I computed the lattice parameter a, maximum zone-centre phonon frequency without LO shift and minimum optical phonon frequency for 11 crystals of the NiAs type with PBEsol, using GPAW, and collect the results in the following table.

<table>
<tr><th>crystal</th><th>a (Å)</th><th>max. phonon at Γ, no LO shift (cm⁻¹)</th><th>min. optical phonon at Γ (cm⁻¹)</th></tr>
<tr><td>PtSb</td><td>4.17</td><td>187.9</td><td>53.43</td></tr>
<tr><td>CdS</td><td>3.81</td><td>264.9</td><td>60.10</td></tr>
<tr><td>CuBi</td><td>4.34</td><td>201.9</td><td>63.93</td></tr>
<tr><td>ZnAu</td><td>3.94</td><td>188.7</td><td>81.61</td></tr>
<tr><td>MnBi</td><td>4.22</td><td>221.0</td><td>92.00</td></tr>
<tr><td>NiS</td><td>3.41</td><td>292.0</td><td>94.90</td></tr>
<tr><td>RhBi</td><td>4.12</td><td>203.8</td><td>102.93</td></tr>
<tr><td>NbN</td><td>2.95</td><td>664.5</td><td>177.67</td></tr>
<tr><td>RhB</td><td>3.37</td><td>579.1</td><td>211.07</td></tr>
<tr><td>TiS</td><td>3.21</td><td>363.9</td><td>255.67</td></tr>
<tr><td>VN</td><td>2.73</td><td>636.0</td><td>290.65</td></tr>
</table>

- The lattice parameter a is largest for CuBi, with 4.34 Å, and smallest for VN, with 2.73 Å.
- Crystals with a higher maximum zone-centre phonon frequency without LO shift mostly have a smaller lattice parameter a.
- I note an exception in MnBi and ZnAu: MnBi has the higher maximum zone-centre phonon frequency without LO shift (221.0 cm⁻¹, against 188.7 cm⁻¹ for ZnAu), while its lattice parameter a of 4.22 Å is larger than the 3.94 Å of ZnAu.
- Split into two groups, the table gives a mean lattice parameter a of 4.23 Å for the 3 crystals that contain bismuth and 3.45 Å for all others.